# Crystals of space group P3m1: elastic constant C13, elastic constant C44, elastic constant C33 and maximum zone-centre phonon frequency without LO shift

Here we look at 10 crystals of space group P3m1. For each one, the table gives the elastic constant C13, elastic constant C44, elastic constant C33 and maximum zone-centre phonon frequency without LO shift, calculated with PET-MAD-S 1.6 using UPET.

| crystal | C13 (GPa) | C44 (GPa) | C33 (GPa) | max. phonon at Γ, no LO shift (cm⁻¹) |
|---|---|---|---|---|
| BaSrCdAs2 | 26 | 23 | 57.59 | 160.4 |
| Zn3CdTe2Se2 | 30 | 17 | 99.55 | 222.5 |
| GaIn2Sb2As | 26 | 22 | 95.60 | 241.9 |
| Si5Pb3 | 21 | 7 | 45.47 | 498.6 |
| Ga3In3As2N4 | 75 | 38 | 206.10 | 575.6 |
| Ga3SbAsN | 45 | 32 | 156.11 | 617.4 |
| Nb4CN3 | 203 | 39 | 324.54 | 654.8 |
| Nb2VCN2 | 99 | 164 | 719.99 | 712.8 |
| YGaIn2N4 | 96 | 38 | 229.48 | 722.6 |
| Al2InPN2 | 78 | 58 | 280.14 | 730.3 |

The highest maximum zone-centre phonon frequency without LO shift belongs to Al2InPN2 (730.3 cm⁻¹), and the lowest to BaSrCdAs2 (160.4 cm⁻¹). Crystals with a higher maximum zone-centre phonon frequency without LO shift mostly have a higher elastic constant C33 as well. Si5Pb3 and Zn3CdTe2Se2 go against this. With 498.6 cm⁻¹, Si5Pb3 has the higher maximum zone-centre phonon frequency without LO shift (for Zn3CdTe2Se2 it is 222.5 cm⁻¹), but the elastic constant C33 of Si5Pb3, 45.47 GPa, is lower than that of Zn3CdTe2Se2, 99.55 GPa. If you take only the 6 crystals that contain nitrogen, their maximum zone-centre phonon frequency without LO shift averages 668.9 cm⁻¹, compared with 280.9 cm⁻¹ for the rest.

These results don't tell us which crystals can be made in practice. Some of the crystals here exist only on paper.